Computed density of states near the Fermi level and distance to the site's neighbours of point defects in crystals that contain silicon

This record gives calculated density of states near the Fermi level and distance to the site's neighbours for 10 point defects in crystals that contain silicon. The calculations were run in VASP 6.6.1 with PBEsol.

| crystal | crystal structure | defect | DOS within 0.4 eV of the Fermi level (states/eV per atom) | mean distance to neighbours (Å) |
|---|---|---|---|---|
| SiC | Pmm2 | N-doped, cell of 48 atoms | 0.161 | 1.580 |
| TaSi5C6 | P3m1 | Ga-doped, cell of 48 atoms | 0.183 | 1.996 |
| Si9GeC2 | Pm | P-doped, cell of 24 atoms | 0.141 | 2.092 |
| Si7C | P-4m2 | O-doped, cell of 32 atoms | 0.061 | 2.327 |
| PdPt3Si4 | Pm | 16.7% Ni, +1% biaxial strain in the (010) plane | 0.273 | 2.600 |
| ScVSi2S2 | P4mm | As-doped, cell of 24 atoms | 0.444 | 2.601 |
| PdPtSi2 | Pmn2_1 | 6.25% Ga | 0.247 | 2.633 |
| PdPtSi | I-4m2 | Ni-doped, +3% biaxial strain in the (001) plane, cell of 24 atoms | 0.375 | 2.670 |
| Mo5SiB2 | I4/mcm | In-doped, cell of 32 atoms | 0.624 | 2.699 |
| Pd2SiGe | Pmn2_1 | 25% Sb, −3% biaxial strain in the (010) plane | 0.288 | 2.769 |

Crystals with a larger distance to the site's neighbours generally had a higher density of states near the Fermi level as well. O-doped Si7C and N-doped SiC went against this trend. O-doped Si7C had the larger distance to the site's neighbours of the two (2.327 Å against 1.580 Å), yet its density of states near the Fermi level was lower: 0.061 states/eV per atom against 0.161 states/eV per atom. Another departure from the tendency was recorded for Pd2SiGe with 25% Sb against As-doped ScVSi2S2. Although Pd2SiGe with 25% Sb had the larger distance to the site's neighbours of the two (2.769 Å versus 2.601 Å), its density of states near the Fermi level was lower than that of As-doped ScVSi2S2 (0.288 states/eV per atom versus 0.444 states/eV per atom). Averaged over the 4 crystals that contain carbon, the distance to the site's neighbours was 1.999 Å. For the rest it was 2.662 Å.